The following 12 films with (010) faces were calculated with PBEsol in GPAW 26.7.0, and the table gives their surface energy, density of states near the Fermi level, mean nearest-neighbour distance and work function.

| crystal | crystal structure | film | surface energy (J/m²) | DOS within 0.2 eV of the Fermi level (states/eV per atom) | mean nearest-neighbour distance (Å) | work function (eV) |
|---|---|---|---|---|---|---|
| Si2Ge3C(010) | Cm | 5.4 Å | 1.159 | 0.4 | 2.08 | 4.93 |
| WMo2C3(010) | Cm | 7.2 Å | 3.885 | 0.4 | 2.10 | 4.45 |
| Ta4WC5(010) | Immm | 8.8 Å | 1.798 | 0.5 | 2.11 | 3.70 |
| ZrHf2WC4(010) | C2/m | 8.0 Å | 3.311 | 0.3 | 2.14 | 3.50 |
| FeCo(010) | Cmmm | 15.9 Å | 2.646 | 0.9 | 2.41 | 5.06 |
| PdSe2(010) | Pa-3 | 12.5 Å | 0.354 | 0.5 | 2.46 | 4.91 |
| W3Si5Ge(010) | Fmm2 | 13.7 Å | 2.584 | 0.5 | 2.54 | 4.45 |
| TiTaSi2(010) | P-6m2 | 7.3 Å | 2.152 | 0.8 | 2.58 | 3.60 |
| TiGe2(010) | Fddd | 10.7 Å | 1.570 | 0.5 | 2.59 | 4.62 |
| WSiGe(010) | Pmmn | 12.0 Å | 2.234 | 0.6 | 2.60 | 4.52 |
| NbMo(010) | Cmmm | 18.2 Å | 2.736 | 0.7 | 2.73 | 4.61 |
| NaHfGa8(010) | C2/m | 4.5 Å | 0.697 | 0.5 | 2.75 | 3.95 |

At the upper end of the surface energy range is WMo2C3(010) with 3.885 J/m². At the lower end is PdSe2(010) with 0.354 J/m². No clear relation between the work function and the surface energy is apparent in this table. Splitting the table by whether the crystals contain tungsten gives mean surface energies of 2.762 J/m² for those 5 crystals and 1.616 J/m² for the others.